## Calculated elastic constant C13, elastic constant C11, density and elastic constant C12 of crystals of space group R-3m

Here I report calculated elastic constant C13, elastic constant C11, density and elastic constant C12 for 10 crystals of space group R-3m. All values come from PET-OMAD-S calculations carried out in UPET.

```
crystal,C13 (GPa),C11 (GPa),density (g/cm³),C12 (GPa)
Mg6AsP3,32.53,112.56,2.389,30
Hf2Ti2VN5,190.77,450.09,9.568,150
TaNbP2,168.78,259.81,8.793,131
As,30.20,120.69,6.005,46
ZrTi4N5,184.35,452.84,5.994,145
In2O3,-0.34,173.20,3.487,145
TiB12C2,48.99,448.49,2.920,151
SiSn3S8,24.86,79.66,4.104,23
YInN2,91.65,317.30,7.203,113
TaNbC2,220.17,474.09,11.252,178
```

I find the highest elastic constant C13 for TaNbC2 and the lowest for In2O3, at 220.17 GPa and -0.34 GPa respectively. As a rule, though not without exceptions, the crystals with a higher elastic constant C13 are also those whose elastic constant C11 is higher. An exception: Mg6AsP3 has a higher elastic constant C13 than In2O3 (32.53 GPa against -0.34 GPa), yet its elastic constant C11 of 112.56 GPa is lower than the 173.20 GPa of In2O3. The mean elastic constant C13 is 155.59 GPa for the 3 crystals that contain nitrogen and 75.03 GPa for those that do not.